Calculated surface energy, band gap, ionisation energy and mean nearest-neighbour distance for films with (010) faces that contain oxygen

Using VASP with PBE, we computed the surface energy, band gap, ionisation energy and mean nearest-neighbour distance of 18 films with (010) faces that contain oxygen. The table gives the values.

```
crystal,crystal structure,film,surface energy (J/m²),band gap (eV),ionisation energy (eV),mean nearest-neighbour distance (Å)
BiSbO4(010),Cmmm,11.2 Å,0.368,0.8,5.99,2.0816
PbCO3(010),Pnma,7.9 Å,0.329,3.6,6.75,1.5298
Li2ZrO3(010),C2/c,4.5 Å,2.548,1.8,4.76,2.0384
MgBe3O4(010),Cm,7.1 Å,0.822,3.9,5.79,1.6361
ZrHfTi2O8(010),Imm2,10.1 Å,0.760,1.8,7.11,1.9230
Al2O3(010),Pnnm,14.6 Å,1.566,3.2,7.41,1.7247
Li3Zn2SbO6(010),C2/m,9.2 Å,0.878,2.3,5.72,2.0170
Zn2SnO4(010),Pbam,14.6 Å,0.417,1.2,6.20,1.9669
Zn2CdO3(010),Imm2,10.2 Å,0.810,0.8,6.11,1.9898
HfTiO4(010),P2_1/m,7.3 Å,0.478,3.4,7.37,1.8817
Mg2CdO3(010),Immm,9.0 Å,0.612,1.7,5.02,2.1588
SrCO3(010),Pnma,10.3 Å,0.785,3.6,5.98,1.5356
Sr2ZnWO6(010),P2_1/c,11.4 Å,1.033,2.2,5.74,2.0150
Y2ScNbO7(010),Cm,4.8 Å,1.220,3.2,4.98,1.9503
GeSnO4(010),P2_1/c,7.5 Å,1.219,1.1,7.50,1.8893
Mg2ZnO3(010),C2/m,9.1 Å,1.760,1.5,5.16,2.0549
CaTi2O5(010),Pmmn,5.9 Å,0.632,3.2,6.68,1.8903
NbVO5(010),Cm,5.6 Å,0.370,2.1,7.11,1.7372
```

As a tendency, a larger band gap went with a smaller mean nearest-neighbour distance in this table. The trend did not hold for Li3Zn2SbO6(010) and GeSnO4(010): Li3Zn2SbO6(010) had the larger band gap (2.3 eV, against 1.1 eV for GeSnO4(010)), but its mean nearest-neighbour distance, 2.0170 Å, was larger than that of GeSnO4(010), 1.8893 Å. Of the crystals in the table, Mg2CdO3(010) had the largest mean nearest-neighbour distance (2.1588 Å) and PbCO3(010) the smallest mean nearest-neighbour distance (1.5298 Å).